We calculated the ionisation energy, electron affinity and band gap of 11 films that contain antimony with PBEsol, using SIESTA, and list them in the following table. Before the property calculations, each structure was relaxed with PBE.

```
crystal,crystal structure,film,ionisation energy (eV),electron affinity (eV),band gap (eV)
In5SbAsP3(11-20),R3m,8.7 Å,4.95,3.92,1.02
Ga5Sb3As2(11-20),R3m,6.4 Å,4.74,4.50,0.24
AlIn4SbP4(010),Cm,6.3 Å,5.11,4.53,0.58
AlIn2Sb2As(11-20),P3m1,9.0 Å,4.71,3.75,0.96
NaSb(001),P2_1/c,5.6 Å,3.40,2.20,1.20
CaZn2Sb2(11-20),P-3m1,9.0 Å,3.98,3.08,0.90
Al4Ga2Sb3As3(100),–,"8 Å, Sb at the surface",4.55,3.96,0.59
GaInSbP(11-20),R3m,6.4 Å,4.81,4.60,0.21
LaYSb2(11-20),R-3m,4.5 Å,4.00,3.37,0.63
AlGa2Sb3(11-20),P3m1,4.4 Å,4.86,3.68,1.18
AlGa4SbAs4(100),Imm2,8.3 Å,4.74,3.89,0.85
```

The band gap is largest for NaSb(001), at 1.20 eV, and smallest for GaInSbP(11-20), at 0.21 eV. Crystals with a larger electron affinity tend to have a smaller band gap. Exceptions exist. One is In5SbAsP3(11-20), whose electron affinity of 3.92 eV is larger than the 3.37 eV of LaYSb2(11-20), while its band gap of 1.02 eV is larger than the 0.63 eV of LaYSb2(11-20). The same kind of exception is seen for AlGa2Sb3(11-20) relative to CaZn2Sb2(11-20). The electron affinity of AlGa2Sb3(11-20) is larger at 3.68 eV versus 3.08 eV, yet its band gap of 1.18 eV is larger than the 0.90 eV found for CaZn2Sb2(11-20). The electron affinity of In5SbAsP3(11-20) (3.92 eV) is close to that of Al4Ga2Sb3As3(100) (3.96 eV), yet their band gap values differ clearly (1.02 eV and 0.59 eV).